We calculated the Young's modulus, Debye temperature and mean nearest-neighbour distance of 9 crystals of three elements with PET-OMat-S, using UPET, and the results are listed below. The mean atomic mass does not come out of the calculations but follows from the chemical formula.

| crystal | structure | Young's modulus (GPa) | elastic Debye temperature (K) | mean atomic mass (u) | mean nearest-neighbour distance (Å) |
|---|---|---|---|---|---|
| NbVC2 | Fd-3m | 427 | 764.0 | 41.97 | 2.148 |
| MoTe2O9 | P4/mmm | 303 | 692.1 | 41.26 | 1.907 |
| NiAgIr2 | P4/mmm | 214 | 307.9 | 137.75 | 2.692 |
| Ga6PN5 | P3m1 | 204 | 541.0 | 43.28 | 2.000 |
| Cu2AgIr | P2/m | 144 | 284.6 | 106.80 | 2.675 |
| HfVO4 | Cm | 137 | 410.0 | 48.90 | 1.899 |
| HfTaSi2 | P4/mmm | 127 | 283.0 | 103.90 | 2.616 |
| Al4As3P | P-43m | 104 | 410.9 | 45.46 | 2.435 |
| Ga2InAs3 | Imm2 | 78 | 274.9 | 79.84 | 2.519 |

The Debye temperature ranges from 274.9 K for Ga2InAs3 up to 764.0 K for NbVC2. On the whole, a higher mean atomic mass goes with a lower Debye temperature in this table. Expect some exceptions. Compare NiAgIr2 with Ga2InAs3: NiAgIr2 has a higher mean atomic mass (137.75 u versus 79.84 u), and still its Debye temperature of 307.9 K is higher than the 274.9 K of Ga2InAs3.